**Point defects in crystals that contain iridium compared by substitution energy and density of states near the Fermi level**

Calculations with PBEsol in the unnamed code gave the substitution energy and density of states near the Fermi level of the 11 point defects in crystals that contain iridium in this table.

| crystal | crystal structure | defect | substitution energy (eV) | DOS within 0.4 eV of the Fermi level (states/eV per atom) |
|---|---|---|---|---|
| PtIrSi2 | P2_1/m | In-doped, cell of 32 atoms | 1.5 | 0.2 |
| Ni3IrSi4 | Pm | As-doped, cell of 32 atoms | 0.8 | 0.3 |
| Ga3In5Ir4 | P-43m | Cd-doped, cell of 24 atoms | 0.6 | 0.4 |
| LaIrSi3 | I4mm | Pd-doped, cell of 25 atoms | 0.6 | 0.3 |
| Ir3W | P6_3/mmc | Ni-doped, cell of 24 atoms | 0.5 | 0.6 |
| ThIr3B2 | P6/mmm | Pd-doped, cell of 36 atoms | 0.4 | 0.4 |
| Ir3Te4Se4 | P-1 | P-doped, cell of 33 atoms | 0.2 | 0.4 |
| Ni3IrSi3Ge | Pm | Al-doped, cell of 32 atoms | 0.1 | 0.3 |
| Pt7Ir | Cmmm | In-doped, cell of 32 atoms | -1.5 | 1.4 |
| CrIr3 | Cu3Au type | Ti-doped, cell of 32 atoms | -1.8 | 0.8 |
| Ir | fcc | Ta-doped, cell of 27 atoms | -2.4 | 0.9 |

Crystals with a higher density of states near the Fermi level mostly have a lower substitution energy. An exception: Cd-doped Ga3In5Ir4 has a higher density of states near the Fermi level than Al-doped Ni3IrSi3Ge (0.4 states/eV per atom against 0.3 states/eV per atom), and still its substitution energy of 0.6 eV is higher than that of Al-doped Ni3IrSi3Ge, 0.1 eV. The 4 crystals that contain silicon have a mean substitution energy of 0.8 eV, the others one of -0.6 eV. In-doped PtIrSi2 has the highest substitution energy in the table, 1.5 eV. Ta-doped Ir has the lowest substitution energy, -2.4 eV.